## Density of states near the Fermi level and work function of films with (001) faces

This table covers 18 films with (001) faces. For each, the density of states near the Fermi level and work function were computed with LDA. CP2K 2026.2 was used. Before these calculations, the structures had been relaxed with PBEsol.

\begin{tabular}{lrrrr}
\hline
crystal & crystal structure & film & DOS within 0.2 eV of the Fermi level (states/eV per atom) & work function (eV) \\
\hline
CoNiSi4(001) & C2/m & 19.3 Å & 0.29 & 5.174 \\
Al3Cu2(001) & Immm & 20.8 Å & 0.30 & 4.202 \\
Al2Cu(001) & P2/m & 19.6 Å & 0.33 & 4.422 \\
NaHg(001) & Cmcm & 10.3 Å & 0.35 & 3.007 \\
ZnAl2(001) & Immm & 8.5 Å & 0.36 & 3.871 \\
TiN(001) & rock salt & 6.3 Å & 0.38 & 3.351 \\
MnS2(001) & Fd-3m & 9.3 Å & 0.41 & 5.430 \\
MoSi2(001) & I4/mmm & 7.8 Å & 0.47 & 4.653 \\
LaMg2Ni(001) & Cmcm & 16.5 Å & 0.54 & 3.356 \\
VC(001) & rock salt & 18.5 Å & 0.54 & 4.780 \\
MnSi(001) & P2\_13 & 9.0 Å & 0.56 & 4.271 \\
CoNiSiGe(001) & P2\_1/m & 5.8 Å & 0.58 & 4.338 \\
FeB(001) & Pnma & 7.9 Å & 0.66 & 4.922 \\
TiSi2(001) & Fddd & 8.5 Å & 0.74 & 3.951 \\
V3Si4As2(001) & C222 & 6.4 Å & 0.86 & 4.700 \\
TiAl(001) & C2/m & 8.6 Å & 0.95 & 3.904 \\
LaTiGe2(001) & Cmcm & 6.2 Å & 1.25 & 3.571 \\
Mo(001) & bcc & 7.8 Å & 1.36 & 4.371 \\
\hline
\end{tabular}

Between work function and density of states near the Fermi level, no clear connection appears in this table. At the top of the range in density of states near the Fermi level stands Mo(001), with 1.36 states/eV per atom. At the bottom stands CoNiSi4(001), with 0.29 states/eV per atom. The crystals that contain titanium number 4. A mean density of states near the Fermi level of 0.83 states/eV per atom is found for them, against 0.54 states/eV per atom for the rest.